Table of distance to the site's neighbours and substitution energy for point defects in crystals that contain mercury

For 10 point defects in crystals that contain mercury I calculated the distance to the site's neighbours and substitution energy with PBEsol, running the calculations in the unnamed code. The table lists the results.

| crystal | crystal structure | defect | mean distance to neighbours (Å) | substitution energy (eV) |
|---|---|---|---|---|
| KHgAs | P6_3/mmc | Al-doped, cell of 24 atoms | 2.47 | 0.32 |
| LaHg | P4/mmm | Al-doped, +3% biaxial strain in the (001) plane, cell of 32 atoms | 3.54 | 0.51 |
| CuAgHgSiSe4 | I-4 | Ga-doped, cell of 32 atoms | 2.59 | -0.07 |
| InHgAsSe | R3m | Ti-doped, cell of 28 atoms | 2.48 | 0.08 |
| Cd5HgO6 | C2/m | Zn-doped, cell of 36 atoms | 2.21 | -0.19 |
| CdHgTeS | R3m | Cu-doped, cell of 28 atoms | 2.45 | 0.75 |
| ZnHgSn2Sb4 | I-4 | In-doped, cell of 32 atoms | 2.81 | -0.07 |
| LiHg3 | P6_3/mmc | Mg-doped, +1.2% biaxial strain in the (0001) plane, cell of 24 atoms | 3.09 | 0.29 |
| Zn3Hg2Se5 | R3m | Fe-doped, cell of 30 atoms | 2.42 | 1.59 |
| ZnHgSeS | Pmm2 | I-doped, cell of 32 atoms | 2.90 | 0.67 |

Across this table, the substitution energy shows no clear dependence on the distance to the site's neighbours.

All defects I list are neutral. Their energies assume that atoms are exchanged with the pure elements.